Computed values of formation energy and band gap for crystals that contain sulfur

For 10 crystals that contain sulfur, the formation energy and band gap were calculated with BEEF-vdW, using VASP, and are given below. Unlike the other columns, the mean atomic mass followed directly from the chemical formula.

```
crystal,structure,mean atomic mass (u),formation energy (eV/atom),band gap (eV)
CdAu2GeS4,Amm2,88.4,-0.15,0.000
TlCuS2,P-4m2,83.0,-0.24,0.000
BS,wurtzite,21.4,0.51,0.000
InTlAg2S4,I-4,82.9,-0.32,0.000
BS,NiAs type,21.4,0.95,0.000
AlGaIn2S4,I-42m,56.8,-0.76,0.329
CuBiS2,I-42d,84.2,-0.25,0.398
InAgS2,I-42d,71.7,-0.48,0.488
Sr2Sb2S3O2,C2/m,60.8,-1.64,1.219
Mg2Sc2Te2S3,P-3m1,54.4,-1.26,1.806
```

The formation energy ranged from −1.64 eV/atom for Sr2Sb2S3O2 to 0.95 eV/atom for BS (NiAs type). Where the formation energy was higher, the band gap was usually smaller. CuBiS2 and InTlAg2S4 went against this. With a formation energy of −0.25 eV/atom, CuBiS2 exceeded InTlAg2S4, at −0.32 eV/atom, yet the band gap of CuBiS2 was 0.398 eV and thus larger than the 0.000 eV of InTlAg2S4.